Films with (100) faces that contain boron and their surface energy, work function, mean nearest-neighbour distance and density of states near the Fermi level

I ran 8 films with (100) faces that contain boron through GPAW 26.7.0 at the PBE level. The table gives their surface energy, work function, mean nearest-neighbour distance and density of states near the Fermi level.

```
crystal      crystal structure    film  surface energy (J/m²)  work function (eV)  mean nearest-neighbour distance (Å)  DOS within 0.2 eV of the Fermi level (states/eV per atom)
MnCrB8(100)               C2/m   8.1 Å                  3.774                5.38                                 1.78                                                        0.3
FeW2B2(100)               Immm   7.9 Å                  3.756                4.77                                 2.08                                                        0.6
Ta3B2(100)              P4/mbm   9.3 Å                  3.320                4.17                                 2.17                                                        0.5
FeCoB2(100)             Pmn2_1   7.5 Å                  2.985                5.00                                 1.94                                                        0.6
YB4(100)                P4/mbm   3.5 Å                  1.998                3.52                                 1.82                                                        0.3
W4BO(100)                I-4m2   4.4 Å                  1.854                4.18                                 2.11                                                        0.6
Ir2B3(100)                C2/m   5.2 Å                  1.628                5.56                                 1.96                                                        0.3
ScBN2(100)                C2/m  10.1 Å                  1.558                4.72                                 1.65                                                        0.2
```

Ta3B2(100) has the largest mean nearest-neighbour distance, at 2.17 Å. ScBN2(100) has the smallest, at 1.65 Å. If you sort by mean nearest-neighbour distance, the density of states near the Fermi level mostly rises along with it. A larger mean nearest-neighbour distance tends to mean a higher density of states near the Fermi level. It doesn't hold for every pair. Ta3B2(100) has a mean nearest-neighbour distance of 2.17 Å and FeW2B2(100) one of 2.08 Å. Still, the density of states near the Fermi level of Ta3B2(100) (0.5 states/eV per atom) is lower than that of FeW2B2(100) (0.6 states/eV per atom).